Project table of crystals of space group Fmm2 with formation energy and effective hole mass

Below are calculated formation energy and effective hole mass for 12 crystals of space group Fmm2. The method throughout is r2SCAN, and the code is VASP 6.6.1.

```
crystal        formation energy (eV/atom)  hole mass (mₑ)
In2CdSnAs2P2                        -0.28            0.12
Tl4SeS3                             -0.34            0.54
Ga6Cu2As3PTe4                       -0.39            0.14
Ga6Cu2AsP3Te4                       -0.39            0.19
ZnIn2Te2Se2                         -0.61            0.26
Rb2Pt3Se2S2                         -0.83            0.92
Cs2PtH3F3                           -1.47            3.24
Cs2Tl2Br3Cl3                        -1.48            0.53
Sc7AlN8                             -1.98            0.38
La3GeN3O2                           -2.08            1.12
Y3GeN3O2                            -2.13            0.98
Cs2SiCl3F3                          -2.59            1.54
```

Of all the entries, Cs2PtH3F3 has the largest effective hole mass, at 3.24 mₑ, and In2CdSnAs2P2 has the smallest, at 0.12 mₑ. The effective hole mass and the formation energy mostly move in opposite directions here, with a few crystals out of step. Take Tl4SeS3 (effective hole mass 0.54 mₑ, formation energy -0.34 eV/atom) and ZnIn2Te2Se2 (effective hole mass 0.26 mₑ, formation energy -0.61 eV/atom). The first has the larger effective hole mass, but its formation energy is higher, which goes against the trend. The 3 crystals that contain caesium have a mean effective hole mass of 1.77 mₑ. The others average 0.52 mₑ.